**Calculated elastic constant C12, elastic constant C44 and lattice parameter a for crystals with the zinc-blende structure**

The table below lists 7 crystals with the zinc-blende structure with their elastic constant C12, elastic constant C44 and lattice parameter a. All values were calculated with MACE-MPA-0 in MACE.

| crystal | C12 (GPa) | C44 (GPa) | a (Å) |
|---|---|---|---|
| InBi | 28 | 17.8 | 6.79 |
| HgTe | 32 | 20.9 | 6.67 |
| CdTe | 29 | 17.6 | 6.65 |
| ZnTe | 38 | 28.8 | 6.21 |
| GeSn | 43 | 24.6 | 6.11 |
| MgSe | 42 | 26.7 | 6.01 |
| NbC | 113 | 34.5 | 4.84 |

The lattice parameter a is largest for InBi (6.79 Å) and smallest for NbC (4.84 Å). Crystals with a higher elastic constant C12 mostly have a smaller lattice parameter a. This does not hold for HgTe and CdTe. The elastic constant C12 of HgTe is higher (32 GPa against 29 GPa), but its lattice parameter a of 6.67 Å is larger than the 6.65 Å of CdTe.